The density and volume per atom in this table belong to 8 crystals of space group P6_3/mmc that contain aluminium and result from calculations with MACE-MPA-0 in MACE. The mean atomic mass is not a result of the calculations. It follows directly from the formula.

| crystal | density (g/cm³) | mean atomic mass (u) | volume per atom (Å³) |
|---|---|---|---|
| TiAl3C3 | 3.536 | 24 | 11.060 |
| ScAlO3 | 3.520 | 24 | 11.315 |
| Zn4AlGaO7 | 5.266 | 36 | 11.406 |
| LuAl3C3 | 5.725 | 42 | 12.097 |
| AlAgO2 | 6.013 | 42 | 11.519 |
| LuAlO3 | 7.299 | 50 | 11.373 |
| AlW3C2 | 13.612 | 100 | 12.250 |
| Ta3Al | 13.640 | 142 | 17.343 |

As the mean atomic mass rises, the volume per atom tends to rise too. LuAlO3 does not fit this tendency: its mean atomic mass is higher than that of LuAl3C3 (50 u against 42 u), yet its volume per atom is smaller, 11.373 Å³ against 12.097 Å³. Split the table into the 4 crystals that contain oxygen and the rest. The mean volume per atom is 11.403 Å³ in the first group and 13.188 Å³ in the second. The volume per atom ranges from 11.060 Å³ for TiAl3C3 up to 17.343 Å³ for Ta3Al.